Calculated band gaps for crystals of space group P6_3/mmc that contain oxygen

Listed below are 9 crystals of space group P6_3/mmc that contain oxygen with their band gaps, as calculated with AM05 in SIESTA 5.4.2. Before these calculations, all structures had been relaxed using PBEsol. Mean atomic masses were taken from the composition given by each formula and were not part of the calculated results.

| crystal | mean atomic mass (u) | band gap (eV) |
|---|---|---|
| SiO2 | 20.0 | 6.3 |
| ScGaO3 | 32.5 | 2.8 |
| YAlO3 | 32.8 | 3.7 |
| K3Mo2ClO7 | 35.1 | 3.2 |
| K3Mo2BrO7 | 38.5 | 3.0 |
| LuYO3 | 62.4 | 3.2 |
| AlAuO2 | 64.0 | 0.8 |
| YAuO2 | 79.5 | 2.8 |
| Ba2Mn2Sb2O | 92.0 | 0.0 |

SiO2 showed the largest band gap in the table (6.3 eV), while the smallest band gap, 0.0 eV, was found for Ba2Mn2Sb2O. The crystals with the higher mean atomic mass generally had the smaller band gap. Compared with ScGaO3, LuYO3 had a higher mean atomic mass, 62.4 u against 32.5 u, but a larger band gap, 3.2 eV against 2.8 eV, contrary to the tendency.